Listed here are band gaps for 8 crystals of space group R-3m. They were obtained from calculations with the unnamed plane-wave code at the PBEsol level. The mean atomic mass requires no calculation beyond the formula of each crystal. Band gaps calculated with PBEsol tend to be smaller than measured band gaps.

| crystal | mean atomic mass (u) | band gap (eV) |
|---|---|---|
| SiGe3 | 61.5 | 0.21 |
| Pb2SeS | 131.4 | 0.17 |
| Co | 58.9 | 0.00 |
| SrCl2 | 52.8 | 5.24 |
| SnSb2Te4 | 124.7 | 0.03 |
| Zn | 65.4 | 0.00 |
| In | 114.8 | 0.00 |
| Sc | 45.0 | 0.00 |

Within this set, the mean atomic mass does not follow the band gap in any evident way.